## Calculated degree of spin polarisation near the Fermi level, net spin moment per atom and density of states near the Fermi level of crystals that contain iron

Using PW91 as implemented in GPAW, the degree of spin polarisation near the Fermi level, net spin moment per atom and density of states near the Fermi level were computed for 9 crystals that contain iron. The table summarizes these values. Before these calculations, the structures had been relaxed with PBEsol. While the other quantities were calculated, the mean atomic mass is obtained simply from the formula.

| crystal | degree of spin polarisation (%) | net moment per atom (μB) | mean atomic mass (u) | DOS within 0.2 eV of the Fermi level (states/eV per atom) |
|---|---|---|---|---|
| Ba2FeWO6 (Fm-3m) | 100.00 | 0.4 | 61.0 | 0.224 |
| SrCaNbFeO6 (F-43m) | 100.00 | 0.1 | 37.2 | 0.377 |
| FeNi3 (Cu3Au type) | 58.38 | 1.2 | 58.0 | 0.731 |
| Fe2Ni2Pd3Pt (Pmm2) | 57.45 | 1.1 | 92.9 | 0.810 |
| Fe2Co2Ni3Pd (Pmm2) | 56.13 | 1.4 | 64.0 | 0.730 |
| Fe3Ni2 (C2/m) | 38.98 | 1.7 | 57.0 | 1.120 |
| FePt (P4/mmm) | 35.85 | 1.6 | 125.5 | 0.622 |
| Fe4CoPd (Pm) | 32.12 | 2.0 | 64.8 | 0.858 |
| CrFeIr4Ge2 (R-3m) | 3.12 | 0.9 | 127.7 | 0.865 |

A higher density of states near the Fermi level usually goes together with a lower degree of spin polarisation near the Fermi level in this table. A case that does not fit is that of Fe2Ni2Pd3Pt and FePt. The density of states near the Fermi level is 0.810 states/eV per atom for Fe2Ni2Pd3Pt and 0.622 states/eV per atom for FePt, and the degree of spin polarisation near the Fermi level is 57.45 % and 35.85 %, so the crystal with the higher density of states near the Fermi level here has the higher degree of spin polarisation near the Fermi level.